Below you will find 15 crystals that contain lanthanum with their mean nearest-neighbour distance, Drude plasma energy and c-axis product of resistivity and mean free path, all of them computed with PBEsol in VASP 6.6.1.

| crystal | structure | mean nearest-neighbour distance (Å) | Drude plasma energy (eV) | c-axis product of resistivity and mean free path (×10⁻¹⁶ Ω m²) |
|---|---|---|---|---|
| LaAlSi | P-6m2 | 2.7159 | 1.8 | 71.8 |
| LaRhPb3 | I4mm | 2.7930 | 3.1 | 25.5 |
| LaFeGe3 | I4mm | 2.4532 | 3.2 | 13.5 |
| LaCo2P2 | I4/mmm | 2.3708 | 3.9 | 13.1 |
| LaGa2 | P6/mmm | 2.7443 | 3.9 | 20.9 |
| LaRhGe3 | I4mm | 2.5700 | 3.9 | 18.7 |
| LaCo2B2 | I4/mmm | 2.1825 | 3.9 | 10.8 |
| LaRu2Si2 | I4/mmm | 2.5455 | 4.3 | 9.0 |
| LaNi2Ge2 | I4/mmm | 2.5323 | 4.5 | 9.6 |
| LaCd2Ge2 | P-3m1 | 2.7796 | 4.7 | 14.5 |
| LaGa3Rh | I4mm | 2.5989 | 4.9 | 19.7 |
| LaGe2 | I4/mmm | 2.5577 | 5.0 | 10.8 |
| LaSi2 | I4/mmm | 2.4719 | 5.1 | 11.5 |
| LaRh3B2 | P6/mmm | 2.3677 | 5.2 | 5.1 |
| LaC2 | I4/mmm | 1.7363 | 5.8 | 9.6 |

The lowest Drude plasma energy belongs to LaAlSi, at 1.8 eV. The highest belongs to LaC2, at 5.8 eV. On the whole, the c-axis product of resistivity and mean free path tends to be smaller where the Drude plasma energy is higher. This does not hold for LaGa3Rh and LaCo2B2. Although LaGa3Rh has a higher Drude plasma energy, 4.9 eV against 3.9 eV, its c-axis product of resistivity and mean free path of 19.7 ×10⁻¹⁶ Ω m² is larger than the 10.8 ×10⁻¹⁶ Ω m² of LaCo2B2. Of LaSi2 and LaRu2Si2, LaSi2 has the higher Drude plasma energy, 5.1 eV to 4.3 eV, and still its c-axis product of resistivity and mean free path (11.5 ×10⁻¹⁶ Ω m²) is larger than that of LaRu2Si2 (9.0 ×10⁻¹⁶ Ω m²). So this pair breaks the tendency too.